For 9 crystals of three elements, we calculated the formation energy, transverse speed of sound and elastic constant C12 with PET-MAD-S 1.6 in UPET 0.3.1, and the results are gathered in the table below.

```
crystal,formation energy (eV/atom),transverse speed of sound (km/s),C12 (GPa)
Ti4SiC3 (P6_3/mmc),-0.99,5.439,106
YSc2N3 (P-3m1),-2.10,5.402,79
Al6P5N (P31m),-0.78,4.758,64
Ta4NbC5 (R-3m),-0.73,3.224,132
LiLaGa3 (I-4m2),-0.63,2.580,44
Ga2TeS2 (I4_1md),-0.73,2.314,14
MgCd4S5 (I-4),-1.00,1.939,49
KSn2As2 (R-3m),-0.35,1.899,32
LaGaPt (P-62m),-1.09,1.635,63
```

Crystals with a higher transverse speed of sound mostly have a higher elastic constant C12 as well, although this is a tendency rather than a strict rule. An exception appears with Ga2TeS2 and LaGaPt. The elastic constant C12 of Ga2TeS2 is lower (14 GPa, against 63 GPa for LaGaPt), even though Ga2TeS2 has the higher transverse speed of sound (2.314 km/s, against 1.635 km/s). Likewise, YSc2N3 and Ta4NbC5 do not follow the tendency. With 5.402 km/s, the transverse speed of sound of YSc2N3 is higher than the 3.224 km/s of Ta4NbC5, but its elastic constant C12 of 79 GPa is lower than the 132 GPa found for Ta4NbC5. Among these crystals, Ta4NbC5 has the highest elastic constant C12, at 132 GPa, and Ga2TeS2 the lowest elastic constant C12, at 14 GPa.